Bulk modulus, mean nearest-neighbour distance and density for a set of crystals with the cubic Laves structure

Here we look at 8 crystals with the cubic Laves structure. Their bulk modulus, mean nearest-neighbour distance and density were calculated in SIESTA with PBE, and the table below shows the results. The mean atomic mass is included for comparison. It follows from the formula rather than from any calculation. Because PBE usually gives volumes slightly larger than measured ones, the densities it yields are slightly too low.

```
crystal	bulk modulus (GPa)	mean nearest-neighbour distance (Å)	mean atomic mass (u)	density (g/cm³)
CsBi2	30	3.69	183.62	7.607
CsP2	43	3.14	64.95	4.372
LiAg2	54	2.93	74.23	6.148
NaPt2	124	2.83	137.72	12.618
LaPt2	154	2.94	176.36	14.529
NbZn2	157	2.65	74.56	8.304
MgPt2	162	2.81	138.16	13.039
YPt2	169	2.88	159.69	13.998
```

As for the mean nearest-neighbour distance, the two ends of the range are marked by CsBi2 with 3.69 Å and by NbZn2 with 2.65 Å. If you plot the mean nearest-neighbour distance against the bulk modulus, most points follow a falling trend, so a higher bulk modulus usually means a smaller mean nearest-neighbour distance. Contrary to this tendency, YPt2 has a higher bulk modulus than NbZn2 (169 GPa against 157 GPa), while its mean nearest-neighbour distance is larger (2.88 Å against 2.65 Å).